**Computed band gap, effective electron mass and Young's modulus for a set of crystals that contain copper**

This step of the workflow collects the band gap, effective electron mass and Young's modulus of 6 crystals that contain copper, each calculated with HISS using the unnamed code.

```
crystal        structure  band gap (eV)  electron mass (mₑ)  Young's modulus (GPa)
LaCuO2          P6_3/mmc           4.38               0.738                     84
Al2Cu2SeS3            C2           3.48               0.319                     95
MgCu2SiSe4         I-42m           2.62               0.190                     71
MgCuAgSiSe4          I-4           2.40               0.190                     58
Ga2CuAgTe2S2          C2           1.88               0.176                     66
Ga2CuAgTe2SeS         P1           1.79               0.153                     65
```

Of the crystals in the table, LaCuO2 has the largest effective electron mass, at 0.738 mₑ, and Ga2CuAgTe2SeS has the smallest, at 0.153 mₑ. As a general tendency, the effective electron mass and the band gap rise together: crystals whose effective electron mass is larger usually have a larger band gap.